# Calculated density of states near the Fermi level and work function of films with (001) faces

For this entry we calculated the density of states near the Fermi level and work function of 11 films with (001) faces, using vdW-DF2 as implemented in SIESTA 5.4.2. We did not relax the structures again here. They come from an earlier relaxation with PBEsol.

| crystal | crystal structure | film | DOS within 0.2 eV of the Fermi level (states/eV per atom) | work function (eV) |
|---|---|---|---|---|
| LaNiBN(001) | P4/nmm | 14.7 Å | 0.518 | 2.04 |
| Hf2TiN3(001) | Immm | 18.7 Å | 0.517 | 3.30 |
| Zr2Ti3C5(001) | – | 11 Å, Zr at the surface | 0.223 | 3.55 |
| Ti3Nb2C5(001) | – | 11 Å, Nb at the surface | 0.244 | 3.58 |
| TiSiGe(001) | C2/c | 6.5 Å | 0.961 | 3.88 |
| TiTa2Si6(001) | C222 | 19.7 Å | 0.495 | 4.05 |
| HfC(001) | rock salt | 11.5 Å | 0.148 | 4.11 |
| Ti3V2C5(001) | – | 11 Å, V at the surface | 0.317 | 4.31 |
| NiSi(001) | P2_13 | 8.9 Å | 0.316 | 4.73 |
| CoNiSi2(001) | P2_1 | 4.4 Å | 0.520 | 4.74 |
| TaTeS(001) | I-4m2 | 5.2 Å | 0.476 | 4.92 |

In this table, the work function and the density of states near the Fermi level show no clear relation to each other.